Listed here are 11 films that contain cadmium with their surface energy, mean nearest-neighbour distance, work function and band gap, each obtained from a PBE calculation in VASP 6.6.1.

\begin{tabular}{lrrrrrr}
\hline
crystal & crystal structure & film & surface energy (J/m²) & mean nearest-neighbour distance (Å) & work function (eV) & band gap (eV) \\
\hline
CdSe(001) & rock salt & 17.2 Å & 0.2 & 2.8142 & 5.1 & 0.0 \\
CdSiAs2(11-20) & R3m & 6.2 Å & 0.3 & 2.4332 & 5.0 & 0.0 \\
CdSnSb2(11-20) & R3m & 7.1 Å & 0.3 & 2.8276 & 4.7 & 0.0 \\
MgCd3(0001) & P6\_3/mmc & 10.1 Å & 0.3 & 3.1458 & 4.0 & 0.0 \\
CdO(001) & rock salt & 21.5 Å & 0.5 & 2.3868 & 5.0 & 0.0 \\
Al2Cd(100) & I4/mmm & 7.6 Å & 0.7 & 2.8409 & 4.0 & 0.0 \\
Mg4CdAg5(110) & P4/mmm & 7.1 Å & 0.8 & 2.8499 & 4.0 & 0.0 \\
CdPt2Sn(11-20) & P-6m2 & 6.2 Å & 0.9 & 2.7111 & 4.5 & 0.0 \\
Sc3Cd(0001) & P6\_3/mmc & 10.4 Å & 1.2 & 3.1326 & 3.7 & 0.0 \\
Ti2Cd(110) & I4/mmm & 10.1 Å & 1.6 & 2.8128 & 3.9 & 0.0 \\
MgZn2CdO4(010) & Amm2 & 8.0 Å & 1.8 & 1.8626 & 5.0 & 0.0 \\
\hline
\end{tabular}

Crystals with a larger work function mostly have a smaller mean nearest-neighbour distance, though not in every case. Against this trend, CdSe(001) has a larger work function than CdSiAs2(11-20) (5.1 eV and 5.0 eV), but its mean nearest-neighbour distance of 2.8142 Å is larger than the 2.4332 Å of CdSiAs2(11-20). For mean nearest-neighbour distance, the range runs from 1.8626 Å for MgZn2CdO4(010) up to 3.1458 Å for MgCd3(0001).